Calculated Poisson's ratio, shear modulus, electronic permittivity and bulk modulus, crystals that contain scandium

This table holds Poisson's ratio, shear modulus, electronic permittivity and bulk modulus of 10 crystals that contain scandium. None of it is measured. I calculated everything with PBEsol in the unnamed code.

```
crystal,structure,Poisson's ratio,shear modulus (GPa),electronic relative permittivity,bulk modulus (GPa)
Y2ScGaN4,Pm,0.355,40,7.05,124
LuY2ScO6,Cm,0.377,35,4.30,129
YScInN3,P3m1,0.260,105,9.38,185
Sc3GaIn2N6,C2/m,0.272,108,9.11,201
ScNbO4,P2/c,0.334,65,5.47,175
LuSc2F9,Cmmm,0.312,39,2.18,92
ScTa3O9,Pnma,0.255,86,5.90,147
YSc2Al2N5,R-3m,0.240,134,8.93,214
YScAlN3,P3m1,0.249,122,6.54,203
ScAlO3,Cm,0.346,56,4.06,163
```

The shear modulus and the electronic permittivity tend to rise together in this table. Compare ScNbO4 and Y2ScGaN4. The shear modulus of ScNbO4 is higher (65 GPa against 40 GPa), but its electronic permittivity, 5.47, is lower than that of Y2ScGaN4, 7.05. Calculations of this kind do not show whether all of these crystals can be made. Some exist only on paper.